## Mean nearest-neighbour distance, band gap and density of crystals of space group Imm2 that contain bromine

To get a feel for how such data can be read, we start from a table of 8 crystals of space group Imm2 that contain bromine. Their mean nearest-neighbour distance, band gap and density were calculated with PBEsol in VASP 6.6.1. The mean atomic mass is listed only for comparison, since it can be found from the formula without any calculation.

| crystal | mean nearest-neighbour distance (Å) | band gap (eV) | mean atomic mass (u) | density (g/cm³) |
|---|---|---|---|---|
| Na3LiAgBr2Cl3 | 2.75 | 2.666 | 45 | 3.41 |
| CsRbAl2BrCl5 | 2.66 | 1.561 | 53 | 3.11 |
| Rb2TiBr2Cl4 | 2.64 | 1.490 | 58 | 3.37 |
| CsRbGa2BrCl5 | 2.69 | 1.115 | 61 | 3.62 |
| CsKAgBiI5Br | 3.12 | 0.669 | 120 | 4.88 |
| CsRbTl2BrCl5 | 2.84 | 0.641 | 88 | 4.23 |
| CsRbPdIBr5 | 2.77 | 0.156 | 95 | 4.78 |
| Mg4Cr4P4BrCl3 | 2.41 | 0.000 | 38 | 2.81 |

Reading down the column, we find that the density is highest for CsKAgBiI5Br, at 4.88 g/cm³, and lowest for Mg4Cr4P4BrCl3, at 2.81 g/cm³. As a rule of thumb for this table, a higher mean atomic mass mostly comes with a higher density, even if not every pair of crystals follows it. We should not expect the rule to hold for every pair. For CsRbAl2BrCl5 and Na3LiAgBr2Cl3, the mean atomic mass values are 53 u and 45 u, so CsRbAl2BrCl5 has the higher one, but the density values are 3.11 g/cm³ and 3.41 g/cm³, and the density of CsRbAl2BrCl5 is lower. Although the atoms of CsRbAl2BrCl5 are heavier, it is the less dense of the two. This is because they take up more room, with a volume per atom of 28.3 Å³ against 21.9 Å³ for Na3LiAgBr2Cl3, and density is the mean atomic mass divided by the volume per atom. The mean density is 4.12 g/cm³ for the 5 crystals that contain caesium and 3.20 g/cm³ for the crystals that remain.